Calculated volume per atom and band gap of crystals of space group R3m

Each row of the table is one of 8 crystals of space group R3m. The columns give the volume per atom and band gap from MS-PBEl calculations. VASP 6.6.1 was used for all of them.

| crystal | volume per atom (Å³) | band gap (eV) |
|---|---|---|
| TiMoCN | 10.050 | 0.0 |
| LiAlO2 | 10.379 | 2.5 |
| Si3Ge | 20.868 | 0.9 |
| Si3Sn | 23.688 | 0.5 |
| ScZnGaO4 | 11.608 | 2.6 |
| ZrTiCN | 11.271 | 0.0 |
| Si3C | 14.837 | 0.0 |
| HfTiCN | 10.983 | 0.0 |

Split the table into two groups. The 4 crystals that contain carbon average 0.0 eV in band gap. The rest average 1.6 eV. Compare the volume per atom with the band gap. No clear pattern connects the two in this table.